This entry collects transverse speed of sound and bulk modulus for 10 crystals that contain sulfur. None of the values is measured: I calculated all of them in UPET 0.3.1 with PET-OMAD-S.

```
crystal,structure,transverse speed of sound (km/s),bulk modulus (GPa)
NaLuS2,R-3m,2.254,41.9
Na3LuY2S6,C2/m,2.618,45.3
Zn4S3O,P-43m,2.749,88.4
Al2GaCu3S6,C2/m,2.303,78.0
Sc2GeS4,Cmme,3.604,70.5
Li2In2Te3S,C2,1.609,28.0
Mg5TeSeS3,Cm,3.455,64.0
In3CuSb2S2,P-4m2,1.877,52.8
LiAgS,Pnma,1.614,22.4
Pb4TeSe2S,P3m1,1.223,35.1
```

Of the crystals listed, Sc2GeS4 has the highest transverse speed of sound, 3.604 km/s, and Pb4TeSe2S the lowest, 1.223 km/s. Where one crystal has a higher transverse speed of sound than another, its bulk modulus is usually higher too.

The tendency does not hold for Sc2GeS4 and Zn4S3O: with 3.604 km/s the transverse speed of sound of Sc2GeS4 is higher than the 2.749 km/s of Zn4S3O, while the bulk modulus of Sc2GeS4, 70.5 GPa, is lower than that of Zn4S3O, 88.4 GPa. I also find the tendency broken by Mg5TeSeS3 and Al2GaCu3S6. The transverse speed of sound of Mg5TeSeS3 is higher, 3.455 km/s compared with 2.303 km/s for Al2GaCu3S6, but its bulk modulus is lower, at 64.0 GPa against 78.0 GPa.